### Summary of maximum shift of a host atom, gap between filled and empty levels and outward shift of the neighbours for point defects in crystals that contain cadmium

The following table summarises maximum shift of a host atom, gap between filled and empty levels and outward shift of the neighbours for 8 point defects in crystals that contain cadmium. The values were computed in CP2K 2026.2 at the PBE+D3(BJ) level.

<table>
<tr><th>crystal</th><th>crystal structure</th><th>defect</th><th>max. shift of a host atom (Å)</th><th>gap between filled and empty levels (eV)</th><th>mean outward shift of neighbours (Å)</th></tr>
<tr><td>ZnCdSe2</td><td>R3m</td><td>Se vacancy (next to 3 Cd and 1 Zn), +2% biaxial strain in the (0001) plane, cell of 27 atoms</td><td>0.7</td><td>1.36</td><td>-0.4</td></tr>
<tr><td>Cd2P2O7</td><td>C2/m</td><td>O vacancy (site 1 of 3), cell of 32 atoms</td><td>0.3</td><td>2.54</td><td>-0.2</td></tr>
<tr><td>In2CdTe4</td><td>I-4</td><td>In-on-Cd antisite, cell of 35 atoms</td><td>0.0</td><td>0.00</td><td>0.0</td></tr>
<tr><td>ZnCd2HgTe4</td><td>I-4</td><td>Hg-on-Cd antisite (site 1 of 2), cell of 40 atoms</td><td>0.0</td><td>0.28</td><td>0.0</td></tr>
<tr><td>Li2CdSiO4</td><td>C2/m</td><td>O vacancy (5-fold site), −2.4% biaxial strain in the (001) plane, cell of 23 atoms</td><td>0.8</td><td>1.29</td><td>0.1</td></tr>
<tr><td>In2CdO4</td><td>spinel</td><td>Cd vacancy, cell of 27 atoms</td><td>0.1</td><td>0.09</td><td>0.1</td></tr>
<tr><td>Mg2ZnCdO4</td><td>P4/mmm</td><td>Cd-on-Mg antisite, cell of 32 atoms</td><td>0.1</td><td>0.08</td><td>0.1</td></tr>
<tr><td>ZnCd3S4</td><td>Cm</td><td>Cd-on-Zn antisite, cell of 32 atoms</td><td>0.2</td><td>1.20</td><td>0.2</td></tr>
</table>

Of the crystals listed, the O vacancy in Cd2P2O7 has the largest gap between filled and empty levels, at 2.54 eV, and the In-on-Cd antisite in In2CdTe4 the smallest, at 0.00 eV. On the whole, the gap between filled and empty levels is larger where the maximum shift of a host atom is larger, although the tendency is not strict.

An exception is seen for the O vacancy in Li2CdSiO4 and the O vacancy in Cd2P2O7: the O vacancy in Li2CdSiO4 has the larger maximum shift of a host atom of the two (0.8 Å against 0.3 Å), yet its gap between filled and empty levels is smaller (1.29 eV against 2.54 eV). Another exception is given by the Cd-on-Mg antisite in Mg2ZnCdO4 and the Hg-on-Cd antisite in ZnCd2HgTe4. Although the Cd-on-Mg antisite in Mg2ZnCdO4 has a larger maximum shift of a host atom than the Hg-on-Cd antisite in ZnCd2HgTe4, 0.1 Å versus 0.0 Å, a gap between filled and empty levels of 0.08 eV is computed for it, which is smaller than the 0.28 eV of the Hg-on-Cd antisite in ZnCd2HgTe4.